Density and volume per atom of crystals of three elements, calculated values

For this sheet I ran LDA calculations in SIESTA on 8 crystals of three elements. The table gives the resulting density and volume per atom. I obtained the mean atomic mass from the formula of each crystal, not from the calculations.

```
crystal            density (g/cm³)  volume per atom (Å³)  mean atomic mass (u)
WMoTe4 (Pmma)                 8.98                  24.4                131.70
Cd2TeSe (P4/nmm)              7.40                  24.2                107.85
Al3Se2S (Cm)                  3.24                  23.1                 45.16
Ti5AlI2 (I4/mmm)              5.19                  20.8                 65.01
MgScAg2 (Heusler)             6.70                  17.7                 71.25
Y5AlN6 (P-6m2)                4.93                  15.6                 46.30
Ta2Co9W (R3m)                13.44                  11.1                 89.68
Mg2SiO4 (spinel)              3.63                   9.2                 20.10
```

Among these crystals, the density of Ta2Co9W is highest, at 13.44 g/cm³, while that of Al3Se2S is lowest, at 3.24 g/cm³. In most cases, the crystal with the higher mean atomic mass also has the higher density. I note an exception in WMoTe4 and Ta2Co9W: WMoTe4 has the higher mean atomic mass (131.70 u, against 89.68 u for Ta2Co9W), while its density of 8.98 g/cm³ is lower than the 13.44 g/cm³ of Ta2Co9W. The volume per atom explains this. For WMoTe4 it is 24.4 Å³, for Ta2Co9W only 11.1 Å³, which outweighs the heavier atoms of WMoTe4 and makes WMoTe4 the less dense crystal.

I keep in mind that LDA usually underestimates volumes slightly, so the densities are slightly too high.